For 7 films with (11-20) faces, the ionisation energy, electron affinity and minimum direct gap were calculated in CP2K at the PBE+D4 level and are listed in the table. All calculations start from structures relaxed with LDA.

```
crystal,crystal structure,film,ionisation energy (eV),electron affinity (eV),minimum direct gap (eV)
InN(11-20),wurtzite,3.5 Å,5.4,4.347,1.3
Ga2SbP(11-20),–,"8 Å, P at the surface",5.2,3.865,1.4
AlGaBiAs(11-20),R3m,12.6 Å,4.4,3.990,0.4
Al2AsP(11-20),P3m1,5.9 Å,5.6,4.500,1.4
GaSb(11-20),–,"8 Å, Sb at the surface",4.7,3.728,1.3
Ga2SbAs(11-20),–,"8 Å, As at the surface",4.9,3.643,1.4
Na2BrCl(11-20),R-3m,11.9 Å,6.1,1.993,4.1
```

At the two ends of the ionisation energy range are Na2BrCl(11-20), with 6.1 eV, and AlGaBiAs(11-20), with 4.4 eV. Crystals with a higher ionisation energy mostly have a larger minimum direct gap as well. InN(11-20) goes against this tendency. Its ionisation energy is higher than that of Ga2SbAs(11-20) (5.4 eV against 4.9 eV), yet its minimum direct gap is smaller (1.3 eV against 1.4 eV). Averaged over the 4 crystals that contain gallium, the ionisation energy is 4.8 eV. For the rest it is 5.7 eV.